### Table of band gaps for crystals that contain thallium

The table below lists band gaps for 17 crystals that contain thallium, calculated with WC in GPAW. All structures had been relaxed with PBE before these calculations. The mean atomic mass needs no calculation. It is fixed by the formula.

| crystal | mean atomic mass (u) | band gap (eV) |
|---|---|---|
| TaTl3Se2S2 (Fmm2) | 127.0 | 1.93 |
| NbVTl6O8 (Amm2) | 93.6 | 1.87 |
| NbTl3Se2S2 (Fmm2) | 116.0 | 1.78 |
| LiTlBr2 (P4/mmm) | 92.8 | 1.75 |
| TlAg2AsO4 (I-42m) | 69.9 | 1.47 |
| Tl6TeO6 (R-3) | 111.5 | 1.45 |
| TaNbTl6O8 (Amm2) | 101.8 | 1.06 |
| NaLi4Tl3S4 (P-43m) | 66.0 | 0.86 |
| LuTlTe2 (R-3m) | 158.6 | 0.54 |
| GaTlTeSe (P4/mbm) | 120.2 | 0.49 |
| GaTlTeSe (Amm2) | 120.2 | 0.41 |
| GaTlTeSe (Fmmm) | 120.2 | 0.36 |
| TlBiTe2 (R-3m) | 167.1 | 0.31 |
| Tl2CdGeTe4 (I-42m) | 138.0 | 0.30 |
| NbTlC2 (P6_3mc) | 80.3 | 0.22 |
| K2TlAuI6 (P4/mmm) | 124.1 | 0.00 |
| Al2TlCuO4 (P-6m2) | 48.2 | 0.00 |

Mean atomic mass does not follow band gap in any clear way across this table. Of the crystals, 3 contain sulfur. Their band gap averages 1.52 eV, against 0.73 eV for the remainder. Band gaps calculated with WC are usually smaller than measured ones.